## Electron affinity and ionisation energy of films that contain silicon

I run LDA calculations in VASP for 7 films that contain silicon, and the table shows the resulting electron affinity and ionisation energy. For the structures, I rely on relaxations done with PBEsol before the present calculations.

| crystal | crystal structure | film | electron affinity (eV) | ionisation energy (eV) |
|---|---|---|---|---|
| SiSnC2(11-20) | R3m | 8.3 Å | 4.984 | 5.072 |
| Si3N4(0001) | P6_3/m | 7.3 Å | 4.192 | 6.057 |
| CaMgSi(001) | Pnma | 16.5 Å | 2.708 | 2.778 |
| BaTlSiH(11-20) | P3m1 | 6.8 Å | 3.873 | 3.966 |
| SiGe3(10-11) | R-3m | 10.3 Å, H-capped | 3.832 | 4.659 |
| SiGe2Sn(11-20) | R3m | 8.2 Å, H-capped | 3.715 | 4.660 |
| Sr2Ca2SiGe(100) | Pmn2_1 | 9.8 Å | 2.866 | 3.070 |

I see a tendency for the ionisation energy to be higher in crystals whose electron affinity is larger. BaTlSiH(11-20) and SiGe2Sn(11-20) go against this: BaTlSiH(11-20) has the larger electron affinity (3.873 eV against 3.715 eV), yet its ionisation energy is lower, 3.966 eV against 4.660 eV. CaMgSi(001) has the smallest electron affinity, 2.708 eV, and SiSnC2(11-20) the largest, 4.984 eV.